## Crystals of three elements and their density and volume per atom

For 8 crystals of three elements, we compute the density and volume per atom with rev-vdW-DF2, using CP2K, and collect the results in the table below. We obtain the mean atomic mass from the formula, not from the calculations.

| crystal | structure | mean atomic mass (u) | density (g/cm³) | volume per atom (Å³) |
|---|---|---|---|---|
| PtWSe4 | P2/m | 115.8 | 8.7 | 22.1 |
| Mo2Se3S | P3m1 | 76.8 | 6.4 | 20.1 |
| Sb4Te3Se3 | C2/m | 110.7 | 5.9 | 30.9 |
| Rb2Pd3Te4 | Fddd | 111.2 | 5.8 | 31.6 |
| Li2InAg | F-43m | 59.1 | 5.5 | 17.9 |
| Sc2ZnSe4 | spinel | 67.3 | 4.7 | 24.0 |
| LiGaSe2 | I-42d | 58.7 | 4.1 | 23.8 |
| ZnSnS2 | R3m | 62.1 | 4.1 | 25.3 |

Crystals with a higher mean atomic mass tend to have a higher density as well. The trend breaks for Rb2Pd3Te4 and Mo2Se3S. Although the mean atomic mass of Rb2Pd3Te4 is higher (111.2 u, compared with 76.8 u for Mo2Se3S), the density of Rb2Pd3Te4 is lower (5.8 g/cm³, compared with 6.4 g/cm³). The larger volume per atom of Rb2Pd3Te4 accounts for its lower density. It amounts to 31.6 Å³, compared with 20.1 Å³ for Mo2Se3S. Because density is mean atomic mass over volume per atom, this outweighs the heavier atoms of Rb2Pd3Te4.